Density of states near the Fermi level and volume per atom of crystals of space group Pmmm that contain germanium

The table lists the density of states near the Fermi level and volume per atom of 8 crystals of space group Pmmm that contain germanium, calculated with r2SCAN in VASP. One column is not a calculated result: the mean atomic mass, which is fixed by the formula.

| crystal | DOS within 0.2 eV of the Fermi level (states/eV per atom) | mean atomic mass (u) | volume per atom (Å³) |
|---|---|---|---|
| Ti2V2Si3Ge | 0.584 | 44 | 13.98 |
| ZrHfSiGe | 0.350 | 93 | 18.47 |
| Ti3VSi2Ge2 | 0.583 | 49 | 14.84 |
| HfTi3Si2Ge2 | 0.508 | 65 | 16.04 |
| TiVGe2 | 0.654 | 61 | 15.09 |
| Ge3SnS4 | 0.022 | 58 | 20.85 |
| ZrTaSiGe | 0.468 | 93 | 17.39 |
| W2SiGe | 0.628 | 117 | 14.94 |

At the top of the range of volume per atom is Ge3SnS4 with 20.85 Å³. At the bottom is Ti2V2Si3Ge with 13.98 Å³. On the whole, the volume per atom is smaller where the density of states near the Fermi level is higher. The tendency does not hold for TiVGe2 and Ti2V2Si3Ge: TiVGe2 has the higher density of states near the Fermi level, 0.654 states/eV per atom against 0.584 states/eV per atom, but a larger volume per atom, 15.09 Å³ against 13.98 Å³. Splitting the table, the 4 crystals that contain titanium give a mean volume per atom of 14.99 Å³ and the remaining ones 17.91 Å³.